## Density and mean nearest-neighbour distance for a set of crystals of two elements

For 15 crystals of two elements, the density and mean nearest-neighbour distance were calculated with PET-MAD-S 1.6 using UPET, and the results are collected in the table below.

| crystal | density (g/cm³) | mean nearest-neighbour distance (Å) |
|---|---|---|
| AuPt3 (Cu3Au type) | 20.50 | 2.819 |
| HfH2 (fluorite) | 11.50 | 2.038 |
| InAu (P3m1) | 11.18 | 2.773 |
| NbCo2 (cubic Laves) | 9.44 | 2.493 |
| MgPd3 (I4/mmm) | 9.35 | 2.761 |
| NaPb3 (Cu3Au type) | 9.12 | 3.462 |
| PtSi2 (Pnnm) | 8.71 | 2.388 |
| HgTe (P3_221) | 8.18 | 2.699 |
| Sn3C (P-3m1) | 6.44 | 2.540 |
| SiSn (I-4m2) | 5.59 | 2.779 |
| ZrTi3 (P6_3/mmc) | 5.11 | 2.918 |
| VO2 (rutile) | 4.78 | 1.898 |
| Al4C3 (R-3m) | 2.96 | 1.965 |
| SiO2 (P6_322) | 2.13 | 1.607 |
| LiMg7 (P-6m2) | 1.65 | 3.144 |

Within this table, the density and the mean nearest-neighbour distance show no clear relation to each other. The largest mean nearest-neighbour distance in the table belongs to NaPb3, at 3.462 Å, while the smallest is that of SiO2, at 1.607 Å.